For 12 crystals of space group P4/mmm that contain oxygen, we compute the density and volume per atom with PBE, using VASP 6.6.1, and collect the results in the table below. Unlike the other columns, the mean atomic mass is not a calculated result but follows from the formula.

```
crystal	mean atomic mass (u)	density (g/cm³)	volume per atom (Å³)
Ta5O	153	15.8	16.13
La4HfO	125	7.2	28.86
Sn2TeO	95	6.0	26.29
CaHfO	78	7.2	18.09
Zn2Sb3O2	75	5.3	23.53
GaInCd2O4	59	7.0	13.99
SrZr2O3	53	4.1	21.39
As2CO3	35	3.7	15.57
Ti2NO	31	5.4	9.70
Li5SbO	25	2.4	17.08
LiGaO4	23	4.1	9.48
Mg3O2	21	2.2	15.83
```

The mean atomic mass and the density mostly rise together: a higher mean atomic mass usually comes with a higher density. SrZr2O3 does not follow this trend. Its mean atomic mass is higher than that of Ti2NO (53 u against 31 u), but its density is lower (4.1 g/cm³ against 5.4 g/cm³). Why is SrZr2O3 less dense than Ti2NO when its atoms are heavier? Each atom in SrZr2O3 takes up 21.39 Å³, while in Ti2NO it takes up 9.70 Å³. With density given by mean atomic mass over volume per atom, the larger volume wins. Of all the crystals here, Ta5O shows the highest density, at 15.8 g/cm³, while Mg3O2 shows the lowest density, at 2.2 g/cm³.